### Calculated volume per atom and elastic constant C33 for crystals of space group P-3m1

The table lists 11 crystals of space group P-3m1 with their volume per atom and elastic constant C33. All values were calculated with PET-MAD-S 1.6 in UPET.

| crystal | volume per atom (Å³) | C33 (GPa) |
|---|---|---|
| Ba2NbSbSe6 | 29.7 | 38 |
| CdAuSn2 | 25.1 | 81 |
| Ba2ZrHfSe6 | 28.7 | 90 |
| Be2HgP2 | 15.6 | 106 |
| AgAuPd2Sn2 | 18.2 | 175 |
| CdPb2S3 | 24.4 | 95 |
| Ge2SnS3 | 21.5 | 85 |
| HfW2N3 | 10.7 | 227 |
| Cu9Au2Pt | 12.9 | 246 |
| Cd3P2 | 21.4 | 95 |
| Na3ICl2 | 25.5 | 38 |

An inverse trend is visible. Crystals with a higher elastic constant C33 mostly show a smaller volume per atom. Not every pair follows this. Ba2ZrHfSe6 has an elastic constant C33 of 90 GPa, and CdAuSn2 one of 81 GPa. The volume per atom of Ba2ZrHfSe6 is larger, however, at 28.7 Å³ compared with 25.1 Å³. On average, the elastic constant C33 is 167 GPa for the 3 crystals that contain gold, and 97 GPa for the rest.